A survey of lattice parameter c and mean nearest-neighbour distance in crystals of space group P312 that contain oxygen

For 11 crystals of space group P312 that contain oxygen, we collect here the lattice parameter c and mean nearest-neighbour distance as calculated with PBE using CP2K.

| crystal | c (Å) | mean nearest-neighbour distance (Å) |
|---|---|---|
| PbBiSbO6 | 5.3883 | 2.14 |
| CaMoSnO6 | 5.0498 | 2.02 |
| LiNiBrO6 | 4.7976 | 1.90 |
| LaTiTaO6 | 5.2104 | 2.03 |
| CaTiMoO6 | 5.0881 | 1.99 |
| LaHfTaO6 | 5.1596 | 2.05 |
| LaZrTaO6 | 5.1544 | 2.06 |
| PbSbAsO6 | 5.4928 | 1.99 |
| CaZrMoO6 | 5.0218 | 2.01 |
| LiNiClO6 | 4.7563 | 1.79 |
| LiNiIO6 | 4.8230 | 1.94 |

The mean nearest-neighbour distance and the lattice parameter c tend to rise together, with a larger mean nearest-neighbour distance generally accompanied by a larger lattice parameter c. Still, there are departures from the trend, such as LaZrTaO6 and PbSbAsO6. Here LaZrTaO6 has the larger mean nearest-neighbour distance, at 2.06 Å against 1.99 Å, while its lattice parameter c is smaller, at 5.1544 Å against 5.4928 Å. Of the crystals in the table, 3 contain nickel. Their mean lattice parameter c is 4.7923 Å, against 5.1956 Å for the others.